For this report I calculated the volume per atom and density of 8 crystals that contain titanium, using revPBE in VASP, and the results are gathered in the table below. It should be said that the mean atomic mass is taken from the formula and is not an output of the calculations.

| crystal | structure | mean atomic mass (u) | volume per atom (Å³) | density (g/cm³) |
|---|---|---|---|---|
| TiO2 | P4_2/mnm | 27 | 10.8 | 4.1 |
| TiNi | CsCl type | 53 | 13.8 | 6.4 |
| BaTiO3 | P4mm | 47 | 14.0 | 5.5 |
| TiSi2 | Fddd | 35 | 14.3 | 4.0 |
| TiPd | P4/mmm | 77 | 15.9 | 8.1 |
| TiAl3 | I4/mmm | 32 | 16.2 | 3.3 |
| TiAl | CsCl type | 37 | 16.5 | 3.8 |
| TiO | P4/mmm | 32 | 17.2 | 3.1 |

The volume per atom is largest for TiO, at 17.2 Å³, and smallest for TiO2, at 10.8 Å³. The data suggest that the density tends to decrease as the volume per atom increases, even if not every crystal follows this. TiPd and TiO2 are a case where the tendency fails, since TiPd has the larger volume per atom (15.9 Å³ compared with 10.8 Å³) but a density that is higher (8.1 g/cm³ compared with 4.1 g/cm³). TiPd takes up more volume per atom than TiO2, yet it is the denser crystal. This is because density equals the mean atomic mass divided by the volume per atom, and the atoms of TiPd are heavier on average (77 u against 27 u). It is worth bearing in mind that volumes from revPBE tend to be slightly larger than measured, which makes the densities slightly too low.